The following table holds calculated values. It gives the Young's modulus and Poisson's ratio for 12 crystals of space group P3m1. The calculations used MACE-MPA-0 in MACE 0.3.16.

| crystal | Young's modulus (GPa) | Poisson's ratio |
|---|---|---|
| ZrHf2C2N | 455.51 | 0.221 |
| Ga3AlN4 | 253.27 | 0.237 |
| Zr3Ta3Al2C4 | 283.86 | 0.254 |
| AlGa2Sb2As | 68.49 | 0.286 |
| NiRh2Ru | 312.68 | 0.300 |
| NiCuIr | 252.29 | 0.310 |
| CuIr | 251.00 | 0.319 |
| TaSiN2 | 234.46 | 0.322 |
| Al3P2N | 104.15 | 0.326 |
| Al8Bi3Sb3P2 | 54.88 | 0.336 |
| Hg6TeSe4S | 35.16 | 0.352 |
| LaNdO3 | 101.97 | 0.355 |

The table shows a tendency. The Young's modulus mostly falls as the Poisson's ratio grows. Compare CuIr with AlGa2Sb2As. The Poisson's ratio is higher for CuIr (0.319 against 0.286). The Young's modulus is higher for CuIr (251.00 GPa against 68.49 GPa). This runs against the tendency. No crystal in the table has a Poisson's ratio above that of LaNdO3, which is 0.355. None has a Poisson's ratio below that of ZrHf2C2N, which is 0.221.